The table lists 10 point defects in crystals that contain tin with their density of states near the Fermi level and defect formation energy. All values were calculated with PBEsol in CP2K.

```
crystal,crystal structure,defect,DOS within 0.4 eV of the Fermi level (states/eV per atom),defect formation energy (eV)
Si2Ge7Sn,R3m,"Ge-on-Si antisite (next to 3 Ge and 1 Sn), cell of 40 atoms",0.07,-0.17
GeSnAsP,Cm,"Sn-on-P antisite, cell of 36 atoms",0.30,0.72
Li7Sn2,Cmmm,"Sn vacancy (next to 14 Li), cell of 35 atoms",0.21,0.91
TiSn3Te4S4,R3m,"S vacancy (next to 3 Sn), cell of 23 atoms",0.49,1.11
BaCdSnH2,P3m1,"Sn vacancy, cell of 39 atoms",0.10,2.00
Ca2Ge2Sn,P4/mbm,"Sn-on-Ca antisite, cell of 30 atoms",0.43,2.00
Sc2Ni2Sn,P4/mbm,"Sn vacancy, cell of 29 atoms",0.68,2.89
Ti5Sn3,P6_3/mcm,"Sn vacancy, cell of 31 atoms",1.06,3.37
Sc3SnC,Pm-3m,"Sn vacancy, cell of 34 atoms",0.61,4.80
Ta6GeSn,Pm-3,"Ge vacancy, cell of 31 atoms",0.99,5.05
```

The defect formation energy is highest for the Ge vacancy in Ta6GeSn (5.05 eV) and lowest for the Ge-on-Si antisite in Si2Ge7Sn (-0.17 eV). As a rule, the defect formation energy is higher where the density of states near the Fermi level is higher. The rule does not always hold. Among the departures from this tendency is the Sn-on-P antisite in GeSnAsP. Its density of states near the Fermi level of 0.30 states/eV per atom exceeds the 0.10 states/eV per atom of the Sn vacancy in BaCdSnH2, whereas its defect formation energy (0.72 eV) is lower than the 2.00 eV found for the Sn vacancy in BaCdSnH2. Each defect is neutral, and its energy is for exchange of atoms with the pure elements.